# Computed volume per atom, formation energy and effective hole mass of crystals of space group Pm

The data set covers 10 crystals of space group Pm. For each crystal it gives volume per atom, formation energy and effective hole mass, calculated with r2SCAN+rVV10 using VASP.

```
crystal       volume per atom (Å³)  formation energy (eV/atom)  hole mass (mₑ)
Sn4TeSeS2                    27.52                       -0.44            0.39
GeSb2Te3Se                   29.93                       -0.13            0.14
Mo4Te7Se                     25.17                       -0.35            1.59
WMo3Te5Se3                   24.11                       -0.41            1.44
W4Te3Se4S                    22.43                       -0.44            1.02
Ge3SnTeSe3                   25.94                       -0.19            0.38
Sn4Se3S                      26.43                       -0.50            0.34
WMo3Te3Se3S2                 21.95                       -0.59            1.12
Sn4TeSe3                     28.46                       -0.42            0.33
WMo3TeSe3S4                  20.10                       -0.81            0.94
```

The volumes per atom mostly run against the effective hole masses. A crystal with a larger effective hole mass usually has a smaller volume per atom. Compare Mo4Te7Se with WMo3TeSe3S4. The effective hole mass of Mo4Te7Se, 1.59 mₑ, is larger than the 0.94 mₑ of WMo3TeSe3S4. The volume per atom of Mo4Te7Se, 25.17 Å³, is larger than the 20.10 Å³ of WMo3TeSe3S4. This goes against the tendency.

The effective hole mass ranges from 0.14 mₑ for GeSb2Te3Se to 1.59 mₑ for Mo4Te7Se. The mean effective hole mass is 1.27 mₑ for the 4 crystals that contain molybdenum. For the remaining crystals it is 0.43 mₑ.